Notes on point defects in crystals that contain silicon: change in volume per atom and distance to the site's neighbours

We consider 9 point defects in crystals that contain silicon. Their change in volume per atom and distance to the site's neighbours were computed in MACE at the MACE-MPA-0+D3(BJ) level and are listed below.

```
crystal      crystal structure                                          defect  change in volume (%)  mean distance to neighbours (Å)
SrSi2                   P4_132                      As-doped, cell of 24 atoms                  0.92                           2.5103
Si2GeO6                     C2                                         4.17% N                  0.85                           1.6997
Si3N4                    I-43d                                         3.12% O                  0.20                           1.8268
In4SiGe3O14               R-3m                      Al-doped, cell of 44 atoms                 -0.09                           1.9069
Y2Si2O7                   C2/m                                          25% Al                  2.83                           1.7616
LuScSi2O7                   C2                       F-doped, cell of 33 atoms                  0.17                           1.7079
SiGeO4                    Cmmm  3.12% N, −1% biaxial strain in the (001) plane                  0.09                           1.7925
MgSiAs2                  I-42d                      Ga-doped, cell of 32 atoms                  1.14                           2.4362
Si2GeN4                     Pm                      Sb-doped, cell of 28 atoms                  2.50                           1.9378
```

Of all entries, Y2Si2O7 with 25% Al has the largest change in volume per atom (2.83 %). At the other end stands Al-doped In4SiGe3O14, with -0.09 %. Here the distance to the site's neighbours does not follow the change in volume per atom in any clear way.